### Calculated distance to the site's neighbours and change in volume per atom for bismuth-doped crystals

Here are 10 bismuth-doped crystals with their distance to the site's neighbours and change in volume per atom. The values come from PBE+D3(BJ) calculations run in VASP 6.6.1.

| crystal | crystal structure | defect | mean distance to neighbours (Å) | change in volume (%) |
|---|---|---|---|---|
| Sn2SeS3 | P2/m | Bi-doped, cell of 24 atoms | 3.051 | 1.6 |
| Te | P3_121 | Bi-doped, cell of 27 atoms | 2.995 | -0.4 |
| MoSeS | P3m1 | Bi-doped, cell of 36 atoms | 2.897 | 1.1 |
| WMoTeSe3 | P3m1 | Bi-doped, cell of 36 atoms | 2.879 | 1.1 |
| SnSe2 | P6_3mc | Bi-doped, −3% biaxial strain in the (0001) plane, cell of 24 atoms | 2.810 | 0.0 |
| W2Mo2Se7S | P3m1 | Bi-doped, cell of 36 atoms | 2.804 | 3.4 |
| ZrPtTeSe3 | P3m1 | Bi-doped, cell of 24 atoms | 2.750 | 0.2 |
| Pt3Se4S2 | C2/m | Bi-doped, cell of 27 atoms | 2.713 | 2.7 |
| ZrTi2S6 | P-3m1 | Bi-doped, cell of 36 atoms | 2.660 | 1.6 |
| BaSnF4 | P4/nmm | Bi-doped, cell of 24 atoms | 2.334 | -2.5 |

Of all the crystals listed, Bi-doped Sn2SeS3 has the largest distance to the site's neighbours and Bi-doped BaSnF4 the smallest distance to the site's neighbours: 3.051 Å and 2.334 Å, respectively. I don't see any clear relation between the distance to the site's neighbours and the change in volume per atom in this table. A similar distance to the site's neighbours doesn't mean a similar change in volume per atom here. Bi-doped SnSe2 and Bi-doped W2Mo2Se7S have 2.810 Å and 2.804 Å, but 0.0 % and 3.4 %. Split the table by whether the crystals contain selenium: the 7 that do average 2.843 Å in distance to the site's neighbours, the others 2.663 Å.